Young's modulus, density, bulk modulus and transverse speed of sound for a set of crystals that contain aluminium

Calculations with r2SCAN, performed in the unnamed code, yield the Young's modulus, density, bulk modulus and transverse speed of sound of the 11 crystals that contain aluminium listed below.

```
crystal,structure,Young's modulus (GPa),density (g/cm³),bulk modulus (GPa),transverse speed of sound (km/s)
BaAl2,cubic Laves,78.5,4.1,44,2.815
Al2Ga2As3P,Fmm2,119.7,4.2,78,3.384
TiAlAg2,P4mm,125.0,7.3,114,2.551
HfAl2,P6/mmm,178.1,7.4,119,3.107
LaLuAl2O6,P-3m1,179.5,6.2,176,3.293
AlRh,NiAs type,196.0,7.8,190,3.080
AlCuRu2,Pmm2,203.4,9.2,225,2.868
Ta2Al5Rh,P4/mmm,211.4,8.0,156,3.223
Nb6AlIr,Pm-3,246.9,9.4,200,3.189
Al2Ni5Pt,I4/mmm,264.9,9.6,208,3.271
AlIn3N4,R-3m,289.9,7.7,203,3.862
```

Of all crystals listed, Al2Ni5Pt has the highest density (9.6 g/cm³) and BaAl2 the lowest (4.1 g/cm³). A higher density goes, as a rule, with a higher bulk modulus. An exception is HfAl2 compared with LaLuAl2O6. Although HfAl2 has the higher density, 7.4 g/cm³ against 6.2 g/cm³, its bulk modulus of 119 GPa is lower than the 176 GPa of LaLuAl2O6.